Calculated elastic constant C11 and minimum optical phonon frequency for crystals of space group Pm-3m

Calculations with MACE-MPA-0 in MACE give the elastic constant C11 and minimum optical phonon frequency of the 14 crystals of space group Pm-3m shown in the table.

| crystal | C11 (GPa) | min. optical phonon at Γ (cm⁻¹) |
|---|---|---|
| Ca3ZnO | 66.05 | 70.73 |
| La3YN | 73.78 | 59.55 |
| Ti3NiSi8 | 83.80 | -120.82 |
| Sc4O | 104.52 | 157.17 |
| Ba3GeO4 | 128.30 | -372.57 |
| Ti4O | 179.46 | 85.42 |
| Cr3InN | 203.22 | 34.09 |
| HfIn3N4 | 235.93 | 65.52 |
| MgNi3C | 304.81 | 119.18 |
| Co3HgC | 310.71 | 114.46 |
| ZrV3N4 | 419.41 | -129.47 |
| ZrHf3N4 | 505.07 | 100.01 |
| Hf3TaC4 | 634.38 | 130.35 |
| TaMo3C4 | 662.02 | -136.94 |

The elastic constant C11 is highest for TaMo3C4 and lowest for Ca3ZnO, at 662.02 GPa and 66.05 GPa respectively. Within this set, the minimum optical phonon frequency does not follow the elastic constant C11 in any clear way. Split the table into the 4 crystals that contain carbon and the rest. The mean elastic constant C11 is 477.98 GPa for the first group and 199.95 GPa for the second.

In the table, a negative phonon frequency denotes an imaginary frequency. Its presence shows that the structure is not stable in this form.